Effective electron mass and volume per atom of crystals that contain calcium: calculated values

Please find below the effective electron mass and volume per atom of 10 crystals that contain calcium, which I calculated with r2SCAN in GPAW.

| crystal | structure | electron mass (mₑ) | volume per atom (Å³) |
|---|---|---|---|
| Ca3AsI3 | Pm-3m | 0.378 | 34.62 |
| CaTe | rock salt | 0.365 | 32.60 |
| Ca2GaCuSe4 | I-42m | 0.212 | 28.12 |
| CaCl2 | Pnnm | 0.925 | 27.91 |
| Ca6Si2SO | C2/m | 0.267 | 24.43 |
| CaAl2S4 | I-4 | 0.925 | 23.15 |
| CaZnO2 | R3m | 0.288 | 14.60 |
| SrCaZrHfO6 | F-43m | 0.520 | 13.92 |
| Ca3ZnO4 | Cmmm | 0.363 | 12.79 |
| Ca2ZnH6 | I4/mmm | 0.470 | 10.02 |

The volume per atom is largest for Ca3AsI3 and smallest for Ca2ZnH6, at 34.62 Å³ and 10.02 Å³. The effective electron mass does not follow the volume per atom in any clear way here. Of the crystals in the table, 3 contain zinc. Their mean volume per atom is 12.47 Å³, while that of the others is 26.39 Å³.